Table of bulk modulus, shear modulus and mean nearest-neighbour distance: crystals that contain oxygen

The bulk modulus, shear modulus and mean nearest-neighbour distance of 12 crystals that contain oxygen were computed with VASP, using AM05+U, and are shown in the following table.

| crystal | structure | bulk modulus (GPa) | shear modulus (GPa) | mean nearest-neighbour distance (Å) |
|---|---|---|---|---|
| Sr3NiO4 | Pm-3m | 99 | 62 | 2.4866 |
| BaSrTiSnO6 | F-43m | 164 | 101 | 2.1593 |
| SrTiO3 | cubic perovskite | 177 | 115 | 2.1235 |
| SrCaTi2O6 | Fm-3m | 179 | 112 | 2.1100 |
| ZrO2 | P4_2/mnm | 207 | 95 | 2.0994 |
| CaTiO3 | cubic perovskite | 181 | 109 | 2.0958 |
| SnO2 | P4_2/mnm | 195 | 90 | 2.0720 |
| TiO2 | P4_2/mnm | 216 | 109 | 1.9746 |
| GeO2 | P4_2/mnm | 235 | 131 | 1.8982 |
| GaInCu2O4 | P-3m1 | 140 | 41 | 1.8939 |
| ScGaCu2O4 | P-3m1 | 147 | 48 | 1.8780 |
| SiO2 | P4_2/mnm | 291 | 212 | 1.7664 |

Of the crystals in the table, SiO2 has the highest shear modulus (212 GPa) and GaInCu2O4 the lowest (41 GPa). There is a tendency for the bulk modulus to be higher when the shear modulus is higher. The tendency does not hold for SrTiO3 and ZrO2. With 115 GPa against 95 GPa, SrTiO3 has the higher shear modulus, but with 177 GPa against 207 GPa, its bulk modulus is lower. We also find the tendency broken for BaSrTiSnO6 relative to SnO2. Even though the shear modulus of BaSrTiSnO6 is higher (101 GPa, against 90 GPa for SnO2), the computed bulk modulus of BaSrTiSnO6, 164 GPa, is lower than the 195 GPa obtained for SnO2. Along SiO2 212 GPa, GeO2 131 GPa, SnO2 90 GPa, where only one element moves down its group, the shear modulus falls step by step.